# Calculated density, volume per atom and band gap of crystals that contain phosphorus

The table below lists the calculated density, volume per atom and band gap of 7 crystals that contain phosphorus, obtained with PBE+D3 in CP2K 2026.2. Unlike the other columns, the mean atomic mass comes from the chemical formula, not from the calculations.

```
crystal,structure,mean atomic mass (u),density (g/cm³),volume per atom (Å³),band gap (eV)
Cs4SnPI3,P-6m2,118.00,3.321,59.0,0.00
Sr4P2O,I4/mmm,61.20,3.840,26.5,1.24
Al4In8SbAsP10,Cm,63.87,4.247,25.0,0.56
AlGaIn2P4,Pmm2,56.28,4.035,23.2,1.21
Ga4SbP3,P-43m,61.70,4.510,22.7,0.25
AlBSbP,Pmm2,47.63,4.151,19.1,0.00
In2B3P5,Imm2,41.69,4.251,16.3,0.00
```

Next, set density against volume per atom. On the whole, the crystals with a higher density are those with a smaller volume per atom. Al4In8SbAsP10 runs against this trend. Its density is higher than that of AlGaIn2P4 (4.247 g/cm³ against 4.035 g/cm³), yet its volume per atom is larger (25.0 Å³ against 23.2 Å³). Although Al4In8SbAsP10 has the larger volume per atom, it is the denser of the two. The reason is that its atoms are heavier on average, 63.87 u against 56.28 u for AlGaIn2P4, and density is the mean atomic mass divided by the volume per atom. If only the 3 crystals that contain antimony are taken, the mean density is 4.303 g/cm³. Without them it is 3.862 g/cm³. Reading down the column, Ga4SbP3 has the highest density, 4.510 g/cm³, and Cs4SnPI3 the lowest, 3.321 g/cm³.